**Calculated band gaps of crystals that contain niobium**

The following table collects band gaps for 6 crystals that contain niobium. These are calculated values, obtained with WC using PySCF 2.15.1. Before these calculations, the structures had been relaxed with another method, LDA. Unlike the other columns, the mean atomic mass does not come from the calculations but from the formula of each crystal.

```
crystal    structure  band gap (eV)  mean atomic mass (u)
Li2TaNbO6         R3          3.541                 38.37
LiNbO3           R3c          3.456                 29.57
ScNbPb2O6       Pmm2          2.233                 64.83
LaNbPb2O6       Pmm2          1.648                 74.22
NbAlPb2O6       Pmm2          1.277                 63.03
Hf5Nb3            Pm          0.000                146.40
```

The band gap ranges from 0.000 eV for Hf5Nb3 to 3.541 eV for Li2TaNbO6. The mean atomic mass and the band gap tend to move in opposite directions: where the mean atomic mass is higher, the band gap is mostly smaller. We should not read too much into this tendency. For Li2TaNbO6 the mean atomic mass is 38.37 u and for LiNbO3 it is 29.57 u, so Li2TaNbO6 has the higher mean atomic mass. Its band gap, however, is larger, at 3.541 eV against 3.456 eV.

With WC, calculated band gaps tend to come out smaller than the measured values.